**Calculated band gap and elastic constant C33 of crystals of space group P4mm**

For 12 crystals of space group P4mm, band gap and elastic constant C33 were calculated with PBEsol, using Quantum ESPRESSO 7.5. These calculations do not show whether all of these crystals can be made. Some exist only on paper.

| crystal | band gap (eV) | C33 (GPa) |
|---|---|---|
| CaNbNO2 | 1.58 | 87 |
| Ba2TiPbO6 | 1.10 | 162 |
| Mg2ZnCdO4 | 0.57 | 191 |
| CsRbICl | 4.12 | 13 |
| ZrTi2NbN4 | 0.00 | 596 |
| Ba2HfTiO6 | 2.47 | 234 |
| Ba2TiSnO6 | 2.53 | 200 |
| Al3NiRhRu | 0.00 | 353 |
| Na2Mg2CS | 0.67 | 78 |
| YSc2InN4 | 0.33 | 278 |
| Al3NiIrRu | 0.00 | 369 |
| Al3CoNiRu | 0.00 | 335 |

ZrTi2NbN4 has the highest elastic constant C33 in the table, 596 GPa, and CsRbICl the lowest, 13 GPa. A smaller band gap is mostly found in crystals whose elastic constant C33 is higher. Ba2TiSnO6 does not fit this trend. Its elastic constant C33 is higher than that of Na2Mg2CS (200 GPa against 78 GPa), yet its band gap is larger (2.53 eV against 0.67 eV). Ba2HfTiO6 is also an exception. Its elastic constant C33 is higher than that of Ba2TiPbO6 (234 GPa against 162 GPa), yet its band gap is larger (2.47 eV against 1.10 eV). Mean elastic constant C33: 352 GPa for the 3 crystals that contain ruthenium, 204 GPa for the rest.